Computed gap between filled and empty levels and distance to the site's neighbours for point defects in crystals that contain oxygen

We report here the gap between filled and empty levels and distance to the site's neighbours of 11 point defects in crystals that contain oxygen, each calculated with r2SCAN in the unnamed code.

```
crystal       crystal structure                      defect  gap between filled and empty levels (eV)  mean distance to neighbours (Å)
Ga2O3                      R-3c                     16.7% N                                       1.1                            2.046
MgVO3                      Cmcm  Bi-doped, cell of 40 atoms                                       0.7                            2.090
La2Zn2SbAsO2               P4mm  In-doped, cell of 32 atoms                                       0.0                            2.913
YScAlInO6                    R3  Sn-doped, cell of 40 atoms                                       0.0                            2.060
MoO3                     P2_1/c  Lu-doped, cell of 32 atoms                                       0.7                            2.150
MgZn5O6                    P3m1  Ga-doped, cell of 36 atoms                                       0.0                            1.880
LuVO4                  I4_1/amd   S-doped, cell of 36 atoms                                       2.5                            2.049
ZnCdO2                   Pmn2_1                      25% In                                       0.0                            2.121
ScTaO4                     P2/c  Re-doped, cell of 24 atoms                                       0.6                            1.975
In2Si2O7                   C2/m  Ag-doped, cell of 33 atoms                                       0.7                            2.198
CaO2                       C2/c                     5.56% Y                                       0.0                            2.336
```

Comparing the gap between filled and empty levels with the distance to the site's neighbours across the table reveals no clear trend. At 2.913 Å, the distance to the site's neighbours of In-doped La2Zn2SbAsO2 is the largest in the table. That of Ga-doped MgZn5O6, 1.880 Å, is the smallest.